Crystals that contain zinc and their calculated band gaps

For 14 crystals that contain zinc, we calculated the band gaps with HISS, using the unnamed code, and collect the results in the following table. The geometries entering these calculations come from a prior relaxation with HSE06. No calculation is needed for the mean atomic mass, which follows from the formula.

```
crystal      structure  mean atomic mass (u)  band gap (eV)
ZnCd5Se6            C2                    92          1.306
ZnCd2Se3    I2_12_12_1                    88          1.394
Zn3Hg2Se5         Imm2                    99          1.487
Zn2CdSe3    I2_12_12_1                    80          1.648
ZnTe            P6_422                    96          1.665
ZnSe            P6_222                    72          2.105
ZnP2            Pna2_1                    42          2.530
ZnSe               R3m                    72          2.801
Mg2ZnCdSe4       I-42m                    68          3.067
Y2ZnNiO6           R-3                    40          3.236
ZrZnN2            P3m1                    46          3.820
ZnMoO4            P2/c                    38          4.412
TiZnO3             R-3                    32          5.634
ZnSiO3             R-3                    28          7.139
```

- Looking down the table, one sees that the band gap mostly runs opposite to the mean atomic mass: crystals with a higher mean atomic mass usually have a smaller band gap.
- Zn3Hg2Se5 is an exception to this trend: its mean atomic mass is higher than that of ZnCd5Se6 (99 u against 92 u), yet its band gap is larger (1.487 eV against 1.306 eV).
- The tendency is broken again by ZnTe and ZnCd2Se3. For ZnTe we find a higher mean atomic mass than for ZnCd2Se3, namely 96 u against 88 u, and yet a band gap of 1.665 eV, which is larger than the 1.394 eV found for ZnCd2Se3.
- Among the crystals in the table, ZnSiO3 has the largest band gap (7.139 eV) and ZnCd5Se6 has the smallest band gap (1.306 eV).
- The 4 crystals that contain oxygen have a mean band gap of 5.105 eV, compared with 2.182 eV for the remaining crystals.